This entry collects formation energy and volume per atom of 16 crystals of three elements. We calculated everything with MACE-MPA-0+D3(BJ), using MACE 0.3.16. The mean atomic mass is not a calculated result. It follows directly from the formula.

| crystal | formation energy (eV/atom) | mean atomic mass (u) | volume per atom (Å³) |
|---|---|---|---|
| TaNbCl8 (C2) | -1.50 | 55.75 | 24.92 |
| ZrHf4Se10 (P-3m1) | -1.37 | 106.33 | 24.03 |
| Al6GaAs7 (R3m) | -0.41 | 54.00 | 22.78 |
| Hf3TiSe8 (P-4m2) | -0.98 | 101.26 | 22.33 |
| ZrSn4S10 (P-3m1) | -0.77 | 59.11 | 22.05 |
| Au2SO4 (Fddd) | -0.77 | 70.00 | 16.85 |
| CaZrO3 (cubic perovskite) | -3.29 | 35.86 | 14.19 |
| Y3NbO7 (Cmmm) | -3.47 | 42.87 | 13.66 |
| ScInN2 (Pmmn) | -0.98 | 46.95 | 11.86 |
| Sc6TeO12 (R-3) | -3.29 | 31.02 | 11.51 |
| AlBiO3 (R3c) | -2.34 | 56.79 | 11.26 |
| YGa3O6 (R3) | -2.45 | 39.41 | 10.87 |
| NbAlO4 (Pnc2) | -2.92 | 30.65 | 10.30 |
| HfSi2N4 (Imma) | -1.11 | 41.53 | 9.98 |
| TaBO4 (I4_1/amd) | -2.90 | 42.63 | 8.91 |
| AlHO2 (Pmn2_1) | -2.52 | 15.00 | 7.09 |

On the whole, crystals with a higher mean atomic mass also have a larger volume per atom, though not every pair follows this. Not every pair follows it. For AlBiO3 the mean atomic mass is 56.79 u and for CaZrO3 it is 35.86 u, but the volume per atom of AlBiO3 (11.26 Å³) is smaller than that of CaZrO3 (14.19 Å³).

TaBO4 also goes against the trend when compared with Sc6TeO12. It has the higher mean atomic mass, 42.63 u to 31.02 u, and still its volume per atom of 8.91 Å³ is smaller than the 11.51 Å³ found for Sc6TeO12. The volume per atom runs from 7.09 Å³ for AlHO2 up to 24.92 Å³ for TaNbCl8.